## A table of density and volume per atom for crystals of four elements

The table lists the calculated density and volume per atom of 9 crystals of four elements, obtained at the PET-OMat-S level with UPET. The average atomic mass came from the formula alone, not from the calculations.

```
crystal             density (g/cm³)  volume per atom (Å³)  mean atomic mass (u)
K2LiSbCl6 (Fm-3m)              2.46                 28.37                 41.96
V3Co2NiSi3 (P3m1)              5.63                 13.55                 45.96
La2TiZnO6 (R-3)                6.42                 12.61                 48.71
Nb3MoCN3 (Pmm2)                8.14                 10.93                 53.59
BaNi2SiGe (I4mm)               5.90                 20.00                 71.09
ZrWBC (R3m)                   10.27                 12.05                 74.47
Y6AlPbC2 (P4/mmm)              5.60                 23.49                 79.16
Ga5InSb5As (Pmm2)              5.30                 29.97                 95.60
CoIr3Si2Ge2 (P4mm)            12.20                 14.25                104.63
```

Where the volume per atom was larger, the density was usually lower. A counterexample came from CoIr3Si2Ge2 and La2TiZnO6: with 14.25 Å³ the volume per atom of CoIr3Si2Ge2 was larger than the 12.61 Å³ of La2TiZnO6, but its density of 12.20 g/cm³ was higher than 6.42 g/cm³. The higher density of CoIr3Si2Ge2 came entirely from the weight of its atoms. They averaged 104.63 u, while those of La2TiZnO6 averaged 48.71 u. That difference outweighed the larger volume per atom of CoIr3Si2Ge2, because density is mean atomic mass divided by volume per atom. No crystal in the table exceeded the density of CoIr3Si2Ge2, which came to 12.20 g/cm³, and none fell below the 2.46 g/cm³ of K2LiSbCl6.

These results did not reveal which crystals could be made in practice. Some of them existed only on paper.